**Band gap and electron affinity in films that contain gallium**

Listed below are 6 films that contain gallium with their band gap and electron affinity, as computed with RPBE+D3 in GPAW. The crystal structures were relaxed beforehand with PBEsol, a different method from the one used for these values.

```
crystal,crystal structure,film,band gap (eV),electron affinity (eV)
GaAlAs2(11-20),R3m,8.0 Å,1.13,3.9
GaP(11-20),wurtzite,15.3 Å,1.51,3.7
GaInAsN(11-20),P3m1,7.5 Å,0.66,4.3
Ga2O3(0001),R-3c,4.5 Å,2.46,3.6
GaIn2Sb3(11-20),P3m1,4.5 Å,1.16,3.4
GaInSbN(11-20),P3m1,7.7 Å,0.22,4.1
```

GaInAsN(11-20) has the largest electron affinity in the table, 4.3 eV. The smallest value, 3.4 eV, belongs to GaIn2Sb3(11-20). In general, the electron affinity is smaller where the band gap is larger. GaP(11-20) and GaIn2Sb3(11-20) are one exception. GaP(11-20) has the larger band gap of the two, 1.51 eV compared with 1.16 eV, while its electron affinity, 3.7 eV, is larger than that of GaIn2Sb3(11-20), 3.4 eV.